Here we look at 8 sheets that contain copper. Their work function and energy above the bulk, as listed below, are results of calculations with PBE+D3(BJ), performed in VASP 6.6.1.

```
crystal,form,work function (eV),energy above the bulk (J/m²)
Mg3CuCl8,2 layers,6.8,0.22
Sr2CuI2O2,2 layers,6.0,0.33
CuBr2,4 layers,6.0,0.31
Ni3CuI8,single layer,5.3,0.31
GaCuI4,single layer,5.0,0.26
Cu2Sb2Se5,single layer,4.9,0.47
CuTe,2 layers,4.3,0.59
Cu3Bi2,single layer,4.3,0.80
```

Broadly speaking, the energy above the bulk decreases as the work function increases in this set, so that a larger work function generally means a lower energy above the bulk. The trend does not hold for Sr2CuI2O2 and GaCuI4. Although the work function of Sr2CuI2O2 is larger (6.0 eV compared with 5.0 eV), its energy above the bulk of 0.33 J/m² is higher than the 0.26 J/m² of GaCuI4.